**Calculated lattice parameter a and formation energy for crystals of the CsCl type**

This table holds lattice parameter a and formation energy for 6 crystals of the CsCl type. The values come from MACE-MPA-0 calculations run in MACE. Mean atomic masses are listed for reference. They follow from the formula alone.

```
crystal,mean atomic mass (u),a (Å),formation energy (eV/atom)
BeAl,18.00,2.9079,0.3018
VMn,52.94,2.8752,-0.3188
TaSi,104.52,3.1769,-0.0983
NbW,138.37,3.2430,-0.0394
GaBi,139.35,3.7113,0.0883
DyBi,185.74,3.8935,-0.6009
```

There is a tendency for the lattice parameter a to be larger in crystals whose mean atomic mass is higher. VMn and BeAl go against this. The mean atomic mass is 52.94 u for VMn and 18.00 u for BeAl, while the lattice parameter a is 2.8752 Å for VMn and 2.9079 Å for BeAl, so VMn has the smaller lattice parameter a despite its higher mean atomic mass.